# Table of maximum atomic spin moments for crystals of space group C2/m

For 7 crystals of space group C2/m, I calculated the maximum atomic spin moments with r2SCAN in VASP, and the results are in the table below. For the geometries, I used structures relaxed with PBE+U. The average atomic mass column needs no calculation beyond the formula itself.

```
crystal      mean atomic mass (u)  max. spin moment of an atom (μB)
Ba3Ta2FeO9                   64.9                               3.7
Fe2NiO3                      36.4                               3.6
Rb2Co2Sb2O7                  49.6                               2.9
CrAgS2O8                     29.3                               2.9
Ti8CrAg2O19                  31.8                               2.4
K2Cr6O13                     28.5                               2.4
KNiF4                        29.0                               1.0
```

Crystals with a larger maximum atomic spin moment mostly have a higher mean atomic mass as well, though not in every case. Fe2NiO3 doesn't follow this. Its maximum atomic spin moment is larger than that of Rb2Co2Sb2O7 (3.6 μB against 2.9 μB), yet its mean atomic mass, 36.4 u, is lower than the 49.6 u of Rb2Co2Sb2O7. In terms of maximum atomic spin moment, the range runs from 1.0 μB for KNiF4 up to 3.7 μB for Ba3Ta2FeO9.